Here are elastic constant C12, product of resistivity and mean free path, density of states near the Fermi level and Poisson's ratio for 14 elemental crystals. All values come from r2SCAN calculations run in the unnamed code.

```
crystal  structure  C12 (GPa)  resistivity × mean free path (×10⁻¹⁶ Ω m²)  DOS within 0.2 eV of the Fermi level (states/eV per atom)  Poisson's ratio
Re             fcc      284.4                                         4.7                                                       0.78           0.2769
Os             hcp      239.9                                         5.6                                                       0.55           0.2318
Rh             fcc      199.0                                         3.2                                                       1.26           0.2569
Ti             fcc      100.2                                         5.9                                                       1.55           0.3405
Ag             fcc       92.8                                         8.5                                                       0.26           0.3694
Ag             hcp       90.0                                         8.5                                                       0.27           0.3656
Ag        P6_3/mmc       89.8                                         8.6                                                       0.26           0.3677
Hf             fcc       83.7                                         6.8                                                       1.34           0.2908
Zr             fcc       76.7                                         6.2                                                       1.42           0.3310
Hf          P6/mmm       74.2                                        17.5                                                       0.70           0.2423
La             fcc       18.4                                         8.0                                                       1.80           0.2930
Li             hcp       13.0                                         9.9                                                       0.45           0.3159
Li             bcc       12.5                                         9.7                                                       0.44           0.3523
Na             hcp        7.8                                        14.3                                                       0.46           0.3301
```

There is a general tendency for a larger product of resistivity and mean free path to come with a lower elastic constant C12. Ag (fcc) and Zr don't fit this. The product of resistivity and mean free path of Ag (fcc) is larger (8.5 ×10⁻¹⁶ Ω m² vs. 6.2 ×10⁻¹⁶ Ω m²), but its elastic constant C12 of 92.8 GPa is higher than the 76.7 GPa of Zr.

Likewise for Ag (P6_3/mmc) and La: with 8.6 ×10⁻¹⁶ Ω m² against 8.0 ×10⁻¹⁶ Ω m², Ag (P6_3/mmc) has the larger product of resistivity and mean free path, yet Ag (P6_3/mmc) is the one whose elastic constant C12 is higher (89.8 GPa vs. 18.4 GPa). Hf (P6/mmm) comes out with the largest product of resistivity and mean free path, 17.5 ×10⁻¹⁶ Ω m². The smallest product of resistivity and mean free path belongs to Rh, at 3.2 ×10⁻¹⁶ Ω m².